The following table gives calculated values for the formation energy and lattice parameter a of 9 crystals of space group I422 that contain copper. The calculations were carried out in GPAW 26.7.0 with PBE. We should point out that the mean atomic mass is simply obtained from the formula and was not calculated.

\begin{tabular}{lrrr}
\hline
crystal & mean atomic mass (u) & formation energy (eV/atom) & a (Å) \\
\hline
In4CuAu & 119.97 & -0.086 & 6.87 \\
In4CuAg & 105.12 & -0.013 & 6.84 \\
In4CuPd & 104.87 & -0.205 & 6.73 \\
LiIn4Cu & 88.29 & -0.081 & 6.72 \\
In4NiCu & 96.92 & -0.062 & 6.60 \\
Al4CuPt & 61.09 & -0.437 & 6.14 \\
Al4CuIr & 60.62 & -0.413 & 6.08 \\
Al4CuRh & 45.73 & -0.422 & 6.04 \\
Al4CuRu & 45.42 & -0.312 & 6.00 \\
\hline
\end{tabular}

The table suggests a connection between mean atomic mass and lattice parameter a. Crystals with a higher mean atomic mass usually show a larger lattice parameter a as well. The tendency does not hold for every pair. Compare In4NiCu and LiIn4Cu: In4NiCu has the higher mean atomic mass (96.92 u against 88.29 u), while its lattice parameter a is smaller (6.60 Å against 6.72 Å). The lattice parameter a ranges from 6.00 Å for Al4CuRu to 6.87 Å for In4CuAu.